For this part of the report, 6 crystals that contain hafnium were calculated with PBE in VASP 6.6.1, and their product of resistivity and mean free path and degree of spin polarisation near the Fermi level are given in the table.

| crystal | structure | resistivity × mean free path (×10⁻¹⁶ Ω m²) | degree of spin polarisation (%) |
|---|---|---|---|
| HfVSi | half-Heusler | 9.32 | 16 |
| HfCrC2 | R-3m | 10.17 | 58 |
| Hf2CrN3 | P-3m1 | 11.39 | 11 |
| HfCoSi | half-Heusler | 12.13 | 29 |
| HfVGe2 | R-3m | 18.77 | 35 |
| HfCrWC3 | P3m1 | 24.06 | 18 |

Of all the crystals in the table, HfCrWC3 had the largest product of resistivity and mean free path (24.06 ×10⁻¹⁶ Ω m²), and HfVSi had the smallest product of resistivity and mean free path (9.32 ×10⁻¹⁶ Ω m²). The degree of spin polarisation near the Fermi level and the product of resistivity and mean free path did not appear to be related in any clear way.